## Calculated mean nearest-neighbour distance and density of crystals of space group R-3m that contain hydrogen

Calculations with PET-OMat-S in UPET were carried out for 10 crystals of space group R-3m that contain hydrogen. The resulting mean nearest-neighbour distance and density are summarized in the table. The mean atomic mass is not a result of the calculations but follows directly from the chemical formula.

```
crystal   mean nearest-neighbour distance (Å)  density (g/cm³)  mean atomic mass (u)
Al3GaH12                               1.7314            1.416                  10.2
LiHF2                                  1.3722            2.171                  11.5
Ni2H                                   1.8249            8.364                  39.5
ZrHfV2H8                               1.8830            6.821                  31.6
AlGa3H12                               1.7479            2.066                  15.5
ZrVH4                                  1.8868            5.177                  24.4
NaPH6                                  1.6247            1.385                   7.5
LaLuH6                                 2.2081            7.111                  40.0
NbSnH4                                 2.0027            6.536                  35.9
HfPbH6                                 2.0138            8.992                  49.0
```

The highest density in the table is found for HfPbH6 (8.992 g/cm³), and the lowest density for NaPH6 (1.385 g/cm³). Crystals with a higher density tend to have a higher mean atomic mass as well.

An exception to this tendency is provided by LiHF2 and AlGa3H12: LiHF2 has the higher density of the two (2.171 g/cm³ against 2.066 g/cm³), yet its mean atomic mass (11.5 u) is lower than that of AlGa3H12 (15.5 u). The lower density of AlGa3H12 cannot be attributed to lighter atoms, since its atoms are heavier than those of LiHF2. It arises instead from a larger volume per atom, 12.471 Å³ against 8.787 Å³.